I ran PBEsol calculations in Quantum ESPRESSO for 19 crystals that contain sodium. The table gives their density, Debye temperature and bulk modulus.

| crystal | density (g/cm³) | elastic Debye temperature (K) | bulk modulus (GPa) |
|---|---|---|---|
| KNa3H4 (Pm-3m) | 1.4 | 437.29 | 21 |
| NaP3 (R-3m) | 1.6 | 109.89 | 13 |
| NaLiS (half-Heusler) | 1.8 | 341.67 | 34 |
| CsNa2 (P6_3/mmc) | 1.8 | 106.18 | 5 |
| NaLi2P (Heusler) | 1.9 | 528.29 | 40 |
| K3NaCl4 (Pm-3m) | 2.1 | 249.43 | 20 |
| NaLiN2O6 (R-3) | 2.4 | 429.67 | 35 |
| Na3As (P6_3/mmc) | 2.4 | 273.30 | 23 |
| NaSrP (P4/nmm) | 2.4 | 221.24 | 26 |
| Na2GaH4ClO4 (P4/nmm) | 2.5 | 367.92 | 33 |
| KNaPdH4 (I-4m2) | 2.6 | 235.93 | 19 |
| Na4IF3 (Pm-3m) | 2.9 | 283.48 | 27 |
| CsNa3F4 (Pm-3m) | 3.2 | 292.07 | 34 |
| Na2SnAs2S6 (P-3) | 3.4 | 265.41 | 34 |
| NaLiAl2O4 (C2/m) | 3.4 | 861.11 | 146 |
| NaMgSb (P4/nmm) | 3.5 | 241.09 | 29 |
| CsNa3I4 (Pm-3m) | 3.6 | 127.61 | 14 |
| Na2CdPb (F-43m) | 6.2 | 173.49 | 28 |
| NaTaN2 (R-3m) | 8.1 | 510.55 | 144 |

The bulk modulus ranges from 5 GPa for CsNa2 to 146 GPa for NaLiAl2O4. Crystals with a higher Debye temperature mostly have a higher bulk modulus as well. It is a tendency, not a strict rule. Against this, KNa3H4 has a higher Debye temperature than Na2SnAs2S6 (437.29 K against 265.41 K). Its bulk modulus, 21 GPa, is lower than that of Na2SnAs2S6, 34 GPa. Averaged over the 3 crystals that contain oxygen, the bulk modulus is 71 GPa. For the rest it is 32 GPa.